Results for crystals of two elements: band gap, volume per atom and formation energy

Listed in the table are the band gap, volume per atom and formation energy of 16 crystals of two elements, computed with r2SCAN+D3(BJ) using the unnamed code.

```
crystal          band gap (eV)  volume per atom (Å³)  formation energy (eV/atom)
TiSe2 (R-3m)              0.00                  22.5                     −1.2919
In3Cu2 (C2/m)             0.00                  18.9                      0.1392
SiO2 (P6_222)             6.31                  13.6                     −3.0257
ZrAl3 (I4/mmm)            0.00                  16.9                     −0.5389
MoN (WC type)             0.00                  10.0                     −0.4608
ZrSe2 (Pca2_1)            0.88                  23.0                     −1.4531
HfP (P6_3/mmc)            0.00                  17.7                     −1.4767
SiO2 (P6_3/mmc)           6.06                  16.8                     −2.9983
ZrTe2 (Cmce)              0.00                  31.9                     −1.0471
MoN (I4/mmm)              0.00                  11.5                     −0.2857
IrO2 (Pa-3)               0.00                   9.6                     −0.8734
TiNb (Cmmm)               0.00                  17.1                      0.0436
InN (R3m)                 0.00                  15.5                     −0.1334
WGe2 (I4/mmm)             0.00                  14.8                      0.0747
H4C5 (P2_1/c)             3.21                   9.2                     −0.0626
Bi8Se9 (R-3m)             0.00                  29.8                     −0.3840
```

At one end of the range is ZrTe2, whose volume per atom is largest in the table at 31.9 Å³, and at the other end is H4C5, whose volume per atom is smallest, at 9.2 Å³. The volume per atom and the band gap seem to vary independently in this set of crystals, with no clear pattern linking them. Although the volume per atom is almost equal for SiO2 (P6_3/mmc) (16.8 Å³) and TiNb (17.1 Å³), their band gap differs clearly, 6.06 eV against 0.00 eV. If we separate out the 3 crystals that contain selenium, their volume per atom averages 25.1 Å³, against 15.7 Å³ for the others.